Crystals that contain cadmium compared by bulk modulus, longitudinal speed of sound and Young's modulus

The following table brings together 17 crystals that contain cadmium, with bulk modulus, longitudinal speed of sound and Young's modulus for each, as calculated with PBEsol in the program VASP. Calculations of this kind cannot tell whether all of these crystals can actually be made, and some of them exist only on paper.

| crystal | structure | bulk modulus (GPa) | longitudinal speed of sound (km/s) | Young's modulus (GPa) |
|---|---|---|---|---|
| CdTe | zinc blende | 41.3 | 3.203 | 38.12 |
| In2Cd | C2/m | 43.1 | 2.493 | 11.93 |
| CdTe | P3_121 | 47.2 | 3.271 | 46.19 |
| MgCd3Te2S2 | R3m | 47.5 | 3.690 | 39.09 |
| CdHg5Se6 | P31m | 51.1 | 3.026 | 38.28 |
| Cd3HgSe4 | P-43m | 52.2 | 3.406 | 41.28 |
| Cd2Si2Sb3As | C2 | 54.7 | 4.088 | 66.04 |
| CdHg3S4 | P-43m | 60.6 | 3.447 | 44.23 |
| Zn2CdHgSe2S2 | P3m1 | 62.2 | 3.938 | 56.70 |
| Cd2SiGeAs4 | I-4 | 63.9 | 4.436 | 79.00 |
| Cd3PbSe4 | Pm-3m | 65.4 | 3.716 | 74.84 |
| Al2Cd | Immm | 70.1 | 4.242 | 42.67 |
| LiCdN | P2_1/c | 71.2 | 4.544 | 83.95 |
| ZnCdNF | P3m1 | 81.8 | 4.240 | 52.66 |
| BaCd3F8 | Pm-3m | 93.3 | 4.538 | 62.00 |
| MgCdO2 | I-42d | 113.2 | 5.518 | 83.56 |
| ZnAl4CdO8 | F-43m | 194.2 | 7.882 | 215.41 |

Broadly speaking, a higher longitudinal speed of sound goes hand in hand with a higher Young's modulus in this table. Not every crystal follows suit. Although Al2Cd exceeds Cd3PbSe4 in longitudinal speed of sound, with 4.242 km/s against 3.716 km/s, its Young's modulus of 42.67 GPa is lower than that of Cd3PbSe4, which is 74.84 GPa. Likewise, the longitudinal speed of sound of MgCd3Te2S2 is higher than that of CdTe (P3_121), 3.690 km/s against 3.271 km/s, and still its Young's modulus is lower, with 39.09 GPa for MgCd3Te2S2 compared with 46.19 GPa for CdTe (P3_121).